**Films with (100) faces that contain oxygen: band gap and ionisation energy**

We use SIESTA 5.4.2 with LDA to calculate the band gap and ionisation energy of 15 films with (100) faces that contain oxygen. The table shows the results. We first relax all structures with PBE and then carry out the calculations on them.

```json
[
  {"crystal": "YZnAsO(100)", "crystal structure": "P4/nmm", "film": "5.9 Å", "band gap (eV)": 0.456, "ionisation energy (eV)": 3.57},
  {"crystal": "HfWO4(100)", "crystal structure": "P-1", "film": "5.0 Å", "band gap (eV)": 0.351, "ionisation energy (eV)": 3.59},
  {"crystal": "Mg3ZnO4(100)", "crystal structure": "I4/mmm", "film": "8.5 Å", "band gap (eV)": 2.516, "ionisation energy (eV)": 5.09},
  {"crystal": "HfO2(100)", "crystal structure": "P4_2/nmc", "film": "9.0 Å", "band gap (eV)": 3.118, "ionisation energy (eV)": 5.32},
  {"crystal": "YClO(100)", "crystal structure": "P4/nmm", "film": "9.8 Å", "band gap (eV)": 4.349, "ionisation energy (eV)": 6.05},
  {"crystal": "CaZrO3(100)", "crystal structure": "Pnma", "film": "11.6 Å", "band gap (eV)": 3.847, "ionisation energy (eV)": 6.22},
  {"crystal": "In2O3(100)", "crystal structure": "C2/m", "film": "19.3 Å", "band gap (eV)": 0.660, "ionisation energy (eV)": 6.75},
  {"crystal": "TiWO5(100)", "crystal structure": "Pmn2_1", "film": "9.5 Å", "band gap (eV)": 1.004, "ionisation energy (eV)": 6.76},
  {"crystal": "AlInO3(100)", "crystal structure": "C2/m", "film": "12.8 Å", "band gap (eV)": 2.226, "ionisation energy (eV)": 6.98},
  {"crystal": "SnO2(100)", "crystal structure": "P4_2/nmc", "film": "7.2 Å", "band gap (eV)": 0.255, "ionisation energy (eV)": 7.05},
  {"crystal": "AlGaO3(100)", "crystal structure": "C2/m", "film": "5.9 Å", "band gap (eV)": 2.825, "ionisation energy (eV)": 7.23},
  {"crystal": "Al2O3(100)", "crystal structure": "C2/m", "film": "5.8 Å", "band gap (eV)": 4.123, "ionisation energy (eV)": 7.41},
  {"crystal": "CdSiO3(100)", "crystal structure": "C2/m", "film": "13.5 Å", "band gap (eV)": 1.985, "ionisation energy (eV)": 7.41},
  {"crystal": "ZrO2(100)", "crystal structure": "Pca2_1", "film": "5.3 Å", "band gap (eV)": 3.588, "ionisation energy (eV)": 7.47},
  {"crystal": "SnSiO4(100)", "crystal structure": "P-42_1m", "film": "6.8 Å", "band gap (eV)": 1.745, "ionisation energy (eV)": 7.81}
]
```

We find no clear connection between the band gap and the ionisation energy of these crystals. The band gap ranges from 0.255 eV for SnO2(100) up to 4.349 eV for YClO(100).